## Table: mean nearest-neighbour distance and density of crystals that contain sulfur

We calculated mean nearest-neighbour distance and density for 13 crystals that contain sulfur. The method was SevenNet-l3i5+D3(BJ) and the program was SevenNet 0.13.0. The results are collected in the table below. Unlike the other columns, the mean atomic mass was not computed. It is simply read off from the formula.

```
crystal                mean nearest-neighbour distance (Å)  density (g/cm³)  mean atomic mass (u)
Sn2SeS3 (Pmc2_1)                                     2.603            4.774                  68.8
CdHgS2 (P6_3mc)                                      2.549            6.090                  94.3
Mo4Se7S (P3m1)                                       2.511            6.810                  80.7
WS2 (P6_3/mmc)                                       2.409            7.835                  82.7
GaS (R-3m)                                           2.341            3.933                  50.9
W4SeS7 (P3m1)                                        2.420            8.107                  86.6
BiSBr (Pnma)                                         2.770            6.605                 107.0
PtSnSe2S2 (P3m1)                                     2.553            7.096                  89.3
Ti2SN2 (Cmc2_1)                                      1.972            3.063                  31.2
WSeS (P6_3mc)                                        2.455            8.876                  98.3
Zn2CdHgS4 (P3m1)                                     2.392            5.285                  71.5
ZrHf3S8 (R-3m)                                       2.540            5.516                  73.6
Cu10Hg2Sb4S13 (I-42m)                                2.297            5.776                  66.9
```

For most crystals here, the mean atomic mass and the mean nearest-neighbour distance change in the same direction. A higher mean atomic mass usually comes with a larger mean nearest-neighbour distance. W4SeS7 and Sn2SeS3 go against this tendency. W4SeS7 has the higher mean atomic mass of the two (86.6 u and 68.8 u), but its mean nearest-neighbour distance of 2.420 Å is smaller than that of Sn2SeS3, which is 2.603 Å. For the mean nearest-neighbour distance, the two ends of the range are BiSBr and Ti2SN2. BiSBr sits at the top with 2.770 Å, and Ti2SN2 sits at the bottom with 1.972 Å.